Calculated outward shift of the neighbours, maximum shift of a host atom and defect formation energy for point defects in crystals that contain titanium

The values in the following table are the outward shift of the neighbours, maximum shift of a host atom and defect formation energy of 18 point defects in crystals that contain titanium. I obtained them from SevenNet-l3i5 calculations carried out in SevenNet.

\begin{tabular}{lrrrrr}
\hline
crystal & crystal structure & defect & mean outward shift of neighbours (Å) & max. shift of a host atom (Å) & defect formation energy (eV) \\
\hline
TiNb2Al9 & C2/m & Al vacancy (site 4 of 4), cell of 23 atoms & -0.01 & 0.03 & 1.853 \\
TiNbN2 & I4\_1/amd & N vacancy, cell of 31 atoms & -0.04 & 0.06 & 1.955 \\
Ti2Mo2C3 & R3m & Mo-on-Ti antisite (site 2 of 2), cell of 28 atoms & -0.01 & 0.07 & 1.072 \\
Ti2CS & P6\_3/mmc & Ti vacancy, cell of 31 atoms & 0.07 & 0.09 & 4.327 \\
Ba2ZrTiO6 & Fm-3m & Ba vacancy, cell of 29 atoms & 0.05 & 0.09 & 8.217 \\
Hf3Ti3N4O6 & Cm & Ti-on-Hf antisite (site 2 of 3), cell of 48 atoms & -0.07 & 0.09 & 0.989 \\
Zr2TiPtSi4 & Pm & Zr-on-Ti antisite, cell of 32 atoms & 0.05 & 0.10 & 0.015 \\
Ba2SrTi3O9 & P4mm & Ba vacancy (site 1 of 2), cell of 29 atoms & 0.01 & 0.10 & 8.384 \\
Ba2HfTiO6 & Fm-3m & O vacancy, cell of 39 atoms & 0.09 & 0.11 & 5.638 \\
TiAlCo4 & F-43m & Co-on-Al antisite, cell of 24 atoms & -0.04 & 0.17 & 1.844 \\
Ti4PdPt3Ge4 & P-43m & Pt vacancy, cell of 23 atoms & -0.16 & 0.29 & 2.582 \\
Ti2SiGe & P2/m & Si-on-Ge antisite, cell of 24 atoms & -0.03 & 0.30 & -0.091 \\
Ba2TiSnO6 & Amm2 & O vacancy (next to 1 Ti), cell of 29 atoms & 0.37 & 0.37 & 5.000 \\
TiGa2O5 & C2/c & Ga vacancy, cell of 31 atoms & 0.21 & 0.42 & 8.016 \\
KLaTi2O6 & Amm2 & O vacancy (site 1 of 4), cell of 29 atoms & 0.14 & 0.47 & 4.747 \\
Ti3SnSe8 & – & Se vacancy (next to 3 Ti), sheet, cell of 35 atoms & 0.53 & 0.55 & 0.625 \\
Sr2ZrTiO6 & I4/m & Ti-on-Sr antisite, cell of 30 atoms & -0.07 & 0.81 & 2.654 \\
HfTiO4 & Pmc2\_1 & Hf vacancy, cell of 23 atoms & -0.27 & 2.80 & 14.781 \\
\hline
\end{tabular}

I find the largest outward shift of the neighbours for the Se vacancy in Ti3SnSe8 and the smallest for the Hf vacancy in HfTiO4, at 0.53 Å and -0.27 Å respectively. The defect formation energy does not follow the outward shift of the neighbours in any clear way here. The defect energies are for neutral defects, with atoms exchanged with the pure elements.